## A survey of films with (11-20) faces: computed minimum direct gap, surface energy and ionisation energy

Calculations with VASP 6.6.1 at the LDA level supply the minimum direct gap, surface energy and ionisation energy of the 9 films with (11-20) faces assembled in the table.

| crystal | crystal structure | film | minimum direct gap (eV) | surface energy (J/m²) | ionisation energy (eV) |
|---|---|---|---|---|---|
| Sc2InN3(11-20) | P3m1 | 3.4 Å | 1.5 | 1.6 | 4.349 |
| In4As3N(11-20) | R3m | 6.1 Å | 0.6 | 0.6 | 5.103 |
| CaZn2Sb2(11-20) | P-3m1 | 8.7 Å | 0.7 | 0.6 | 4.153 |
| Li3Sb(11-20) | P6_3/mmc | 6.8 Å | 0.9 | 0.7 | 4.393 |
| ScAlO3(11-20) | R-3 | 7.5 Å | 3.4 | 1.8 | 6.609 |
| Ga2In2As3P(11-20) | R3m | 6.1 Å | 0.5 | 0.7 | 5.234 |
| Al5AsP4(11-20) | R3m | 7.8 Å | 1.4 | 1.0 | 5.820 |
| GaInSb2(11-20) | R3m | 4.4 Å | 1.3 | 0.5 | 5.009 |
| GaP(11-20) | wurtzite | 7.6 Å | 1.8 | 0.9 | 5.700 |

Taken together, the entries show the surface energy growing with the minimum direct gap in most cases, so that a larger minimum direct gap mostly goes with a higher surface energy. One departure from the trend concerns GaInSb2(11-20) and Ga2In2As3P(11-20). Although the minimum direct gap of GaInSb2(11-20) is larger, at 1.3 eV compared with 0.5 eV, its surface energy is lower, 0.5 J/m² against 0.7 J/m². At one end of the range of surface energies stands ScAlO3(11-20) with 1.8 J/m², at the other GaInSb2(11-20) with 0.5 J/m².